The table below lists the distance to the site's neighbours and change in volume per atom of 15 point defects in crystals that contain nitrogen, all calculated with PET-OMat-S in UPET.

```
crystal	crystal structure	defect	mean distance to neighbours (Å)	change in volume (%)
Zr4C3N	R-3m	8.33% B	2.372	0.68
Zr3HfCN3	Pmmm	Ti-doped, cell of 32 atoms	2.271	-0.87
Hf4AlN3	P6_3/mmc	5.56% C	2.243	0.35
VMo3N4	P-3m1	Ti-doped, cell of 32 atoms	2.147	0.61
YGa4InN6	Cm	5.56% C	2.140	0.47
W2MoN3	P3m1	25% Zr	2.130	4.25
ScAl5N6	R3	Zn-doped, cell of 48 atoms	2.054	-0.46
GaInN2	P3m1	6.25% C, +2.4% biaxial strain in the (0001) plane	2.011	0.24
GaAl3N4	P-43m	O-doped, cell of 32 atoms	1.994	-0.32
Ga5InN6	P3m1	20% Si	1.902	-1.21
Mg2SiSnN4	I-4	Ge-doped, cell of 32 atoms	1.885	1.34
Ge2SnN4	P2_1/m	Al-doped, cell of 28 atoms	1.877	0.14
SiGe2Sn3N8	Pm	V-doped, cell of 42 atoms	1.859	-0.99
Si2GeN4	Pm	12.5% C	1.826	2.64
GaB4N5	R3m	20% C	1.607	0.05
```

Of all the crystals here, GaB4N5 with 20% C has the smallest distance to the site's neighbours, 1.607 Å, and Zr4C3N with 8.33% B the largest, 2.372 Å. Change in volume per atom and distance to the site's neighbours don't follow each other in any obvious way here.